## Formation energy, transverse speed of sound and shear modulus calculated for crystals that contain copper

For 17 crystals that contain copper, the formation energy, transverse speed of sound and shear modulus were obtained from MACE-MPA-0 calculations carried out in MACE 0.3.16, and the results are compiled below.

```
crystal	structure	formation energy (eV/atom)	transverse speed of sound (km/s)	shear modulus (GPa)
CoCu	C2/m	0.151	2.8	70.10
NiCu3Ir4	P2	0.102	2.4	90.92
AlNiCu2Ag	Pm	0.076	2.3	41.48
CoNi2Cu4	Imm2	0.075	2.7	65.85
InCuAu2Sn4	P2/m	-0.068	1.1	11.17
ZrCu2Ag	Heusler	-0.080	2.1	37.84
Al9CuAgIr	P4mm	-0.148	1.8	17.31
ZnCu2PbTe4	Aem2	-0.187	1.2	8.31
La2GaNi8Cu	P-6m2	-0.344	2.6	54.10
Al2CoCu	P4/mmm	-0.418	3.4	70.94
Zn2AlCuTe4	I-42m	-0.430	2.0	20.90
CuO	P4_2/mmc	-0.721	2.1	26.76
KCuO	P4/mmm	-0.956	2.4	18.87
Cs2CuAuO2	C2/m	-1.002	1.0	5.73
NaLi3Cu4O4	Imm2	-1.198	2.7	27.78
BaSrCuTeO2	P4mm	-1.803	2.3	31.76
LaCuPO	R-3m	-1.831	2.8	47.40
```

In most cases, the shear modulus is higher where the transverse speed of sound is higher. This tendency is not followed by LaCuPO and NiCu3Ir4. Although the transverse speed of sound of LaCuPO is higher (2.8 km/s against 2.4 km/s), its shear modulus of 47.40 GPa is lower than the 90.92 GPa of NiCu3Ir4. For the 3 crystals that contain cobalt, the transverse speed of sound averages 3.0 km/s, against 2.1 km/s for all other entries. The upper end of the transverse speed of sound range is occupied by Al2CoCu (3.4 km/s) and the lower end by Cs2CuAuO2 (1.0 km/s).